In this experiment 10 point defects in crystals that contain nitrogen were calculated with r2SCAN in VASP 6.6.1, and their density of states near the Fermi level, distance to the site's neighbours and change in volume per atom are set out below.

| crystal | crystal structure | defect | DOS within 0.4 eV of the Fermi level (states/eV per atom) | mean distance to neighbours (Å) | change in volume (%) |
|---|---|---|---|---|---|
| HfTi2CN2 | P3m1 | 25% P | 0.31 | 2.57 | 8.91 |
| Hf3Ti2MoN6 | Pm | 8.33% Cl | 0.29 | 2.51 | 4.89 |
| Zr2HfN3 | I4/mmm | P-doped, cell of 30 atoms | 0.30 | 2.44 | 3.47 |
| TaNbN | P31m | 16.7% Sb | 0.36 | 2.57 | 2.87 |
| Ti3Nb2CN4 | C2/m | 11.1% Hf | 0.38 | 2.20 | 1.40 |
| Zr2Ti3N5 | R-3m | 20% O | 0.45 | 2.24 | 0.93 |
| Ta4NbN5 | Amm2 | 20% O | 0.24 | 2.27 | 0.90 |
| Zr4NbN5 | C2/m | 20% O | 0.32 | 2.38 | 0.51 |
| ZrMoN2 | P-6m2 | 25% W | 0.39 | 2.10 | 0.09 |
| TaNb3N4 | Pmm2 | 16.7% V | 0.21 | 2.17 | -2.21 |

The change in volume per atom ranges from -2.21 % for TaNb3N4 with 16.7% V to 8.91 % for HfTi2CN2 with 25% P. Sorting the table by change in volume per atom shows the distance to the site's neighbours increasing for the most part. An exception is Ti3Nb2CN4 with 11.1% Hf: its change in volume per atom is larger than that of Zr4NbN5 with 20% O (1.40 % against 0.51 %), yet its distance to the site's neighbours is smaller (2.20 Å against 2.38 Å). A mean change in volume per atom of 5.76 % is found for the 3 crystals that contain hafnium, and of 0.64 % for the rest.